# Overview of the lattice parameter c and volume per atom of crystals with the wurtzite structure

For 11 crystals with the wurtzite structure, I calculated the lattice parameter c and volume per atom with revPBE as implemented in Quantum ESPRESSO 7.5. The results are collected in the following table.

| crystal | c (Å) | volume per atom (Å³) |
|---|---|---|
| InSb | 7.782 | 37.759 |
| AlSb | 7.255 | 30.540 |
| InP | 6.938 | 26.892 |
| ZnSe | 6.697 | 24.149 |
| GaP | 6.429 | 21.228 |
| ZnS | 6.353 | 20.679 |
| InN | 5.808 | 16.240 |
| GaN | 5.266 | 11.921 |
| SiC | 5.079 | 10.531 |
| AlN | 5.038 | 10.757 |
| BN | 4.231 | 5.999 |

In general, the volume per atom is larger where the lattice parameter c is larger, though not in every case. This does not hold for SiC and AlN. Although the lattice parameter c of SiC is larger (5.079 Å compared with 5.038 Å), its volume per atom of 10.531 Å³ is smaller than the 10.757 Å³ of AlN.